Results for crystals of space group Cc: band gaps

Calculations with r2SCAN, carried out in VASP 6.6.1, provided the band gaps of the 20 crystals of space group Cc given in the table. Prior to these calculations, all structures had been relaxed with PBEsol. Mean atomic masses were obtained from the chemical formulas rather than from the calculations.

```
crystal    mean atomic mass (u)  band gap (eV)
BiSbSe3                   113.5           0.44
PdPtSiGe                  100.6           0.00
GaCuTeSe                   85.0           0.66
Si5GeSb8                   84.8           0.00
PtGeO3                     63.1           0.67
Al3InAs4                   61.9           1.75
LiAgSe3C                   60.6           0.97
GaAl3As4                   56.3           1.79
RbAlPBr                    55.8           2.53
HfSiGeN4                   47.9           1.94
SiGeSnN4                   39.4           2.06
VMnPN                      37.7           0.00
Al3AsP2                    36.3           1.84
SiGeP2O                    35.7           1.34
Si5GeP8                    32.9           0.80
Ge2SiN4                    32.8           3.04
Na4SnO3                    32.3           2.12
Mg2SiSnO6                  29.1           2.82
TiSiN2O                    24.0           2.84
SiO2                       20.0           6.24
```

The mean band gap amounts to 2.67 eV for the 6 crystals that contain oxygen and to 1.27 eV for all other crystals in the table. In general, a higher mean atomic mass is accompanied by a smaller band gap. One deviation from the trend is found when Al3InAs4 is compared with VMnPN: with a higher mean atomic mass (61.9 u against 37.7 u), Al3InAs4 nevertheless has a band gap that is larger (1.75 eV against 0.00 eV).